Using PBEsol in VASP 6.6.1, we obtained the density, effective electron mass, band gap and volume per atom of 11 crystals that contain strontium. The table shows them. Measured band gaps are usually larger than those calculated with PBEsol.

| crystal | density (g/cm³) | electron mass (mₑ) | band gap (eV) | volume per atom (Å³) |
|---|---|---|---|---|
| Sr3Sn2O7 (I4/mmm) | 6.0 | 0.32 | 2.14 | 14.21 |
| SrSnO3 (R-3) | 5.7 | 0.35 | 2.81 | 14.70 |
| Sr2HfGeO6 (Fm-3m) | 7.1 | 0.37 | 4.56 | 12.23 |
| SrSe (CsCl type) | 5.2 | 0.39 | 1.20 | 26.60 |
| Sr2SnS4 (Ama2) | 3.8 | 0.41 | 2.47 | 26.24 |
| Sr3Zr2HfO9 (P4/mmm) | 6.1 | 0.49 | 3.36 | 14.00 |
| SrNb2Pb3O9 (P-3m1) | 7.4 | 0.50 | 2.58 | 15.60 |
| Sr2LaTaO6 (Pmm2) | 5.8 | 0.51 | 2.39 | 17.07 |
| SrAl2B2O7 (R32) | 2.7 | 0.54 | 4.67 | 13.98 |
| Ba3Sr2CaO6 (P-62m) | 5.7 | 0.63 | 2.68 | 17.67 |
| BaSr4Ta2Nb2O15 (P3m1) | 6.6 | 0.76 | 3.07 | 13.44 |

Crystals with a larger volume per atom tend to have a smaller band gap. An exception is Ba3Sr2CaO6. Its volume per atom of 17.67 Å³ is larger than the 14.21 Å³ of Sr3Sn2O7. Its band gap of 2.68 eV is larger than the 2.14 eV of Sr3Sn2O7. The band gap is largest for SrAl2B2O7, at 4.67 eV, and smallest for SrSe, at 1.20 eV. Sr3Sn2O7 and SrAl2B2O7 nearly match in volume per atom: 14.21 Å³ against 13.98 Å³. In band gap they do not: 2.14 eV against 4.67 eV.